### Sulfur vacancies: gap between filled and empty levels, defect formation energy and outward shift of the neighbours

This table gives calculated gap between filled and empty levels, defect formation energy and outward shift of the neighbours for 11 sulfur vacancies. All values come from PBE+D3(BJ) calculations that we run in GPAW.

| crystal | crystal structure | defect | gap between filled and empty levels (eV) | defect formation energy (eV) | mean outward shift of neighbours (Å) |
|---|---|---|---|---|---|
| PtSnS4 | P2/m | S vacancy (next to 1 Pt and 2 Sn), cell of 23 atoms | 0.845 | 1.86 | 0.05 |
| Ga2SeS | R3m | S vacancy, cell of 51 atoms | 0.730 | 3.22 | -0.26 |
| MoSeS | Cm | S vacancy (site 1 of 3), cell of 26 atoms | 0.403 | 3.23 | -0.01 |
| WMoS4 | P-6m2 | S vacancy (next to 3 Mo), cell of 23 atoms | 0.148 | 3.34 | -0.03 |
| Ga4Te3S | P3m1 | S vacancy, cell of 31 atoms | 0.067 | 3.38 | -0.03 |
| W4SeS7 | P3m1 | S vacancy (site 1 of 7), cell of 47 atoms | 0.043 | 3.57 | -0.04 |
| W4TeS7 | P3m1 | S vacancy (site 3 of 7), cell of 35 atoms | 0.030 | 3.61 | -0.03 |
| Mo2SeS3 | P3m1 | S vacancy (site 1 of 3), cell of 23 atoms | 0.029 | 3.44 | -0.02 |
| ZrTiSe2S2 | P3m1 | S vacancy (next to 3 Zr), −3% biaxial strain in the (0001) plane, cell of 23 atoms | 0.000 | 3.45 | 0.02 |
| Mo2Se3S | P-3m1 | S vacancy, cell of 35 atoms | 0.000 | 3.50 | 0.02 |
| HfSeS | P3m1 | S vacancy (site 1 of 4), cell of 35 atoms | 0.000 | 4.11 | 0.34 |

The S vacancy in HfSeS has the highest defect formation energy in the table (4.11 eV), and the S vacancy in PtSnS4 has the lowest defect formation energy (1.86 eV). Crystals with a larger gap between filled and empty levels tend to have a lower defect formation energy. Compared with the S vacancy in ZrTiSe2S2, the S vacancy in W4TeS7 goes against the trend. It has a larger gap between filled and empty levels, 0.030 eV instead of 0.000 eV, and still its defect formation energy of 3.61 eV is higher than the 3.45 eV of the S vacancy in ZrTiSe2S2. The same happens with the S vacancy in W4SeS7 and the S vacancy in Mo2SeS3. The S vacancy in W4SeS7 has the larger gap between filled and empty levels, at 0.043 eV compared with 0.029 eV for the S vacancy in Mo2SeS3, but its defect formation energy is higher, at 3.57 eV against 3.44 eV. The defect energies assume neutral defects and atoms exchanged with the pure elements.